For 13 films that contain lanthanum, the table gives the surface energy and mean nearest-neighbour distance, as calculated with PET-OMAD-S in UPET 0.3.1.

```
crystal          crystal structure   film  surface energy (J/m²)  mean nearest-neighbour distance (Å)
LaRu2P2(100)                I4/mmm  8.1 Å                   1.65                                2.448
LaRu2As2(100)               I4/mmm  4.2 Å                   1.30                                2.516
CaLaCu4Ge4(010)               C2/m  4.2 Å                   1.18                                2.488
LaAl2Pd2(100)               P4/nmm  4.4 Å                   1.15                                2.576
LaRhGe3(100)                  I4mm  8.8 Å                   0.95                                2.561
Ba2LaNbO6(010)                C2/m  6.1 Å                   0.84                                2.143
LaPd2Sb2(100)               P4/nmm  6.9 Å                   0.76                                2.743
LaSn2(100)                    Cmmm  6.8 Å                   0.70                                3.199
LaIn3(111)              Cu3Au type  5.4 Å                   0.69                                3.241
LaMg3(110)                   Fm-3m  7.9 Å                   0.68                                3.159
LaHg(110)                CsCl type  8.3 Å                   0.65                                3.285
La2O3(0001)                  P-3m1  6.0 Å                   0.51                                2.454
LaTaO4(010)                 Cmc2_1  7.5 Å                   0.45                                2.024
```

The surface energy is highest for LaRu2P2(100) (1.65 J/m²) and lowest for LaTaO4(010) (0.45 J/m²). Sorting by mean nearest-neighbour distance gives no clear order in the surface energy.